Crystals of two elements: calculated density and volume per atom

This table gives density and volume per atom for 20 crystals of two elements. The values are not measured. They were calculated with PBEsol+D3(BJ), using GPAW. The column with the mean atomic mass was not calculated. It is obtained from the formula of each crystal.

```
crystal             density (g/cm³)  mean atomic mass (u)  volume per atom (Å³)
CuO (WC type)                  7.27                    40                   9.1
Cu2O (Pn-3m)                   6.36                    48                  12.4
Al3Cu (Cu3Au type)             4.22                    36                  14.2
SiO2 (P6_422)                  2.39                    20                  13.9
MnPt3 (Cu3Au type)            18.80                   160                  14.1
TiO (WC type)                  5.75                    32                   9.2
PbS (rock salt)                8.06                   120                  24.7
NiO (rock salt)                7.06                    37                   8.8
Ti2O (CdI2 type)               5.34                    37                  11.6
BaSi2 (CdI2 type)              4.52                    64                  23.7
PbO2 (rutile)                  9.59                    80                  13.8
GaSb (zinc blende)             5.79                    96                  27.5
IrSn2 (fluorite)              11.57                   143                  20.6
PtMo (WC type)                16.61                   146                  14.6
Al2Cu (I4/mcm)                 4.66                    39                  13.9
TiAu (P4/nmm)                 12.78                   122                  15.9
InP (zinc blende)              4.92                    73                  24.6
TiPt3 (Cu3Au type)            18.29                   158                  14.4
ZnS (wurtzite)                 4.33                    49                  18.7
Mo3Si (Pm-3n)                  9.36                    79                  14.0
```

Of all crystals in the table, MnPt3 has the highest density and SiO2 the lowest. When the crystals are compared by mean atomic mass, those with a higher mean atomic mass mostly also have a higher density.

The tendency does not hold for BaSi2 and NiO. For BaSi2, the mean atomic mass is 64 u and the density is 4.52 g/cm³. For NiO, they are 37 u and 7.06 g/cm³. So BaSi2 has the higher mean atomic mass but the lower density. Compare the two quantities that make up density. The mean atomic mass is larger for BaSi2, which on its own would raise its density. The volume per atom, 23.7 Å³ for BaSi2 against 8.8 Å³ for NiO, is also larger, and this effect is stronger. That is why BaSi2 is the less dense of the two. If we take the 3 crystals that contain platinum, their average density is 17.90 g/cm³. The remaining crystals average 6.70 g/cm³.